### Calculated values of minimum direct gap and ionisation energy for films that contain tellurium

The table below gives the minimum direct gap and ionisation energy for 7 films that contain tellurium. All values were obtained from HSE03 calculations carried out in VASP 6.6.1. The geometries underlying these results were relaxed with PBE in a preceding step.

| crystal | crystal structure | film | minimum direct gap (eV) | ionisation energy (eV) |
|---|---|---|---|---|
| TeO2(010) | P2_12_12_1 | 7.7 Å | 4.1 | 6.6 |
| CdHgTeSe(11-20) | – | 9 Å, Te at the surface | 1.7 | 5.8 |
| ScCuTe2(11-20) | P3m1 | 8.5 Å | 1.7 | 5.4 |
| Sc2GeTe4(100) | I-4m2 | 8.9 Å | 1.0 | 5.0 |
| Sc2GeTe2Se2(100) | Imm2 | 8.6 Å | 0.9 | 4.8 |
| Pb3TeSe2(100) | Immm | 6.4 Å | 1.6 | 4.8 |
| SnPb2TeS2(11-20) | P3m1 | 8.7 Å | 1.5 | 4.7 |

Values of the ionisation energy span the interval between 4.7 eV, found for SnPb2TeS2(11-20), and 6.6 eV, found for TeO2(010). The ionisation energy and the minimum direct gap are positively correlated: where the ionisation energy is higher, the minimum direct gap is usually larger too. Comparing Sc2GeTe4(100) and Pb3TeSe2(100) shows a deviation from this behaviour, since Sc2GeTe4(100) combines a higher ionisation energy (5.0 eV against 4.8 eV) with a minimum direct gap that is smaller (1.0 eV against 1.6 eV).